Computed band gaps of crystals of space group I-4

Calculations with SCAN, performed in GPAW, yield the band gaps of the 6 crystals of space group I-4 listed below. The geometries on which these values rest were obtained by relaxation with PBE. The mean atomic mass given in the table is not a result of the calculations but follows directly from the chemical formula.

| crystal | band gap (eV) | mean atomic mass (u) |
|---|---|---|
| AlInCu2S4 | 0.97 | 49.6 |
| SrHfTiPbO6 | 2.97 | 61.7 |
| SrCaTiSnO6 | 3.32 | 39.0 |
| ZrHfGe2O8 | 4.46 | 45.2 |
| ZrHfSiGeO8 | 4.61 | 41.5 |
| ZrHfSi2O8 | 4.81 | 37.8 |

The band gap ranges from 0.97 eV for AlInCu2S4 to 4.81 eV for ZrHfSi2O8. The mean atomic mass and the band gap tend to move in opposite directions across the table. Of SrHfTiPbO6 and AlInCu2S4, it is SrHfTiPbO6 that has the higher mean atomic mass (61.7 u, against 49.6 u for AlInCu2S4). Its band gap, however, is larger: 2.97 eV against 0.97 eV.

Not all of these crystals are necessarily accessible in practice. Calculations of this kind do not settle the question, and some of the crystals exist only on paper.